# Computed band gap, ionisation energy and electron affinity for films with (110) faces that contain selenium

Below, 7 films with (110) faces that contain selenium are listed together with their band gap, ionisation energy and electron affinity. All values were computed in GPAW with PBEsol.

```
crystal         crystal structure                     film  band gap (eV)  ionisation energy (eV)  electron affinity (eV)
MgCdSe2(110)                I-42d                    6.4 Å          2.057                   5.877                     3.8
SnSe(110)                       –   8 Å, Se at the surface          0.603                   4.559                     4.0
ZnSe(110)                       –  12 Å, Se at the surface          1.708                   5.674                     4.0
CdSe(110)             zinc blende                    6.5 Å          1.463                   5.614                     4.2
InCuSe2(110)                I-42d                    8.2 Å          0.675                   5.059                     4.4
Hg2TeSe(110)               Pmc2_1                    7.7 Å          0.647                   5.096                     4.4
Hg5Te3Se2(110)                  –  12 Å, Se at the surface          0.261                   5.092                     4.8
```

Band gap and ionisation energy are positively correlated in this set: crystals whose band gap is larger mostly have a higher ionisation energy. One exception concerns SnSe(110) and Hg5Te3Se2(110). The band gap is larger for SnSe(110) (0.603 eV) than for Hg5Te3Se2(110) (0.261 eV), whereas the ionisation energy is lower for SnSe(110) (4.559 eV) than for Hg5Te3Se2(110) (5.092 eV). With 5.877 eV, MgCdSe2(110) has the highest ionisation energy of all entries, whereas the ionisation energy of SnSe(110), 4.559 eV, is the lowest.